Minimum direct gap, density and mean nearest-neighbour distance of crystals that contain zinc: calculated values

This table gathers minimum direct gap, density and mean nearest-neighbour distance for 12 crystals that contain zinc. All of them came from LAK calculations run in VASP 6.6.1.

```
crystal     structure  minimum direct gap (eV)  density (g/cm³)  mean nearest-neighbour distance (Å)
CsZnAs          P-6m2                    0.815             4.70                                 2.96
CsZnP           P-6m2                    1.169             4.31                                 2.87
ZnTe           P6_422                    0.963             5.82                                 2.75
ZnPb3Se2S2       P3m1                    1.924             5.67                                 2.70
ZnCdSe2           R3m                    1.407             5.17                                 2.55
ZnHgSeS           R3m                    0.363             6.15                                 2.50
ZnSe         wurtzite                    2.168             5.03                                 2.49
Zn5TeSeS3        Imm2                    1.834             4.59                                 2.43
Zn3CdSe2S2       P3m1                    2.061             4.67                                 2.43
Zn3HgSe2S2       P3m1                    1.365             5.41                                 2.43
Zn2SeS          P-4m2                    2.443             4.57                                 2.40
Zn3SeS2         I-4m2                    2.593             4.38                                 2.39
```

The minimum direct gap and the mean nearest-neighbour distance tended to move in opposite directions in this table. One exception was CsZnP compared with ZnHgSeS. Its minimum direct gap was larger, at 1.169 eV versus 0.363 eV, but its mean nearest-neighbour distance, at 2.87 Å, was larger than the 2.50 Å of ZnHgSeS. The expected order also failed to hold for ZnPb3Se2S2 and Zn3HgSe2S2. It was ZnPb3Se2S2 that had the larger minimum direct gap, 1.924 eV against 1.365 eV, but the mean nearest-neighbour distance of ZnPb3Se2S2 was larger, 2.70 Å against 2.43 Å for Zn3HgSe2S2.